# Calculated quasiparticle mass enhancement and Sommerfeld coefficient of crystals that contain carbon

The data cover 18 crystals that contain carbon. Their quasiparticle mass enhancement and Sommerfeld coefficient were computed in w2dynamics 1.1.5 on the bands of Quantum ESPRESSO 7.5 at the PBEsol+DMFT level. Atomic positions and cells were relaxed beforehand with r2SCAN. The DMFT results are for the paramagnetic state at 600 K. The column with the mean atomic mass comes from the formula alone.

| crystal | structure | mass enhancement | mean atomic mass (u) | Sommerfeld coefficient γ (mJ/(K²·mol of atoms)) |
|---|---|---|---|---|
| MoC | P6_3/mmc | 1.11 | 53.98 | 0.770 |
| TiTa3C4 | Pm-3m | 1.02 | 79.85 | 0.738 |
| Ti4CN2 | I4/mmm | 1.19 | 33.07 | 1.890 |
| Mn5C2 | C2/c | 1.62 | 42.67 | 4.061 |
| Ti2VSiC4 | P3m1 | 1.17 | 27.85 | 1.499 |
| Ti4CN2 | I-4m2 | 1.22 | 33.07 | 2.157 |
| Nb2GaC | R-3m | 1.07 | 66.89 | 1.171 |
| TaNbC2 | R-3m | 1.04 | 74.47 | 0.829 |
| ZrV2CN2 | Imm2 | 1.50 | 38.86 | 2.078 |
| WMoSiC | Pmm2 | 1.06 | 79.97 | 1.177 |
| MoC | WC type | 1.06 | 53.98 | 0.515 |
| Ni2BC | Amm2 | 1.35 | 35.05 | 1.453 |
| V2GaC | R-3m | 1.23 | 45.90 | 1.661 |
| InCo3C | Pm-3m | 1.77 | 60.73 | 2.268 |
| NbW2CN2 | Amm2 | 1.01 | 83.44 | 0.963 |
| NbVC2 | R-3m | 1.17 | 41.97 | 1.167 |
| ScNbC2 | R-3m | 1.01 | 40.47 | 0.365 |
| TaNbCN | R3m | 1.05 | 74.97 | 0.689 |

The Sommerfeld coefficient mostly rises with the quasiparticle mass enhancement. Crystals with a larger quasiparticle mass enhancement usually show a larger Sommerfeld coefficient. MoC (WC type) and NbW2CN2 form an exception. The quasiparticle mass enhancement of MoC (WC type) is 1.06, against 1.01 for NbW2CN2. The Sommerfeld coefficient of MoC (WC type) is 0.515 mJ/(K²·mol of atoms), which is smaller than the 0.963 mJ/(K²·mol of atoms) of NbW2CN2. Ni2BC and Ti4CN2 (I4/mmm) form one more exception. With 1.35, Ni2BC has a larger quasiparticle mass enhancement than Ti4CN2 (I4/mmm) with 1.19. Even so, Ni2BC has a smaller Sommerfeld coefficient, at 1.453 mJ/(K²·mol of atoms) against 1.890 mJ/(K²·mol of atoms). Split the table by whether the crystals contain niobium. The 6 that do have a mean quasiparticle mass enhancement of 1.06. The others average 1.27.